Calculated values (SevenNet-0, SevenNet 0.13.0) of the change in volume per atom and substitution energy are tabulated for 12 point defects in crystals that contain lithium.

| crystal | crystal structure | defect | change in volume (%) | substitution energy (eV) |
|---|---|---|---|---|
| LiNbO3 | R-3 | P-doped, cell of 40 atoms | 5.322 | 5.2 |
| Li6ClF5 | P2/m | O-doped, cell of 24 atoms | -5.801 | 3.4 |
| LiTaGeO5 | C2/c | Bi-doped, cell of 32 atoms | 3.366 | 3.1 |
| LiAgCl2 | C2/m | Cd-doped, cell of 32 atoms | 1.304 | 1.8 |
| LiZnSb | Pmmn | Cd-doped, +0.5% biaxial strain in the (100) plane, cell of 24 atoms | 1.376 | 1.3 |
| LiMg3Ag4 | Im-3m | Al-doped, cell of 32 atoms | -0.431 | 0.3 |
| LiIr | WC type | Co-doped, cell of 36 atoms | -0.733 | 0.3 |
| LiMg7 | P-6m2 | Zn-doped, +0.5% biaxial strain in the (0001) plane, cell of 24 atoms | -1.429 | -0.1 |
| LiGaTe2 | I-42d | Al-doped, cell of 40 atoms | 0.028 | -0.4 |
| Li3Al2 | R-3m | Sn-doped, +1% biaxial strain in the (0001) plane, cell of 35 atoms | 0.908 | -0.4 |
| LiC | Immm | Ca-doped, −1% biaxial strain in the (001) plane, cell of 64 atoms | 1.411 | -0.8 |
| KLiTa2O6 | R3 | Ba-doped, cell of 40 atoms | 2.015 | -1.7 |

Substitution energy: maximum for P-doped LiNbO3 (5.2 eV), minimum for Ba-doped KLiTa2O6 (-1.7 eV). No tendency linking the substitution energy to the change in volume per atom can be made out from these values.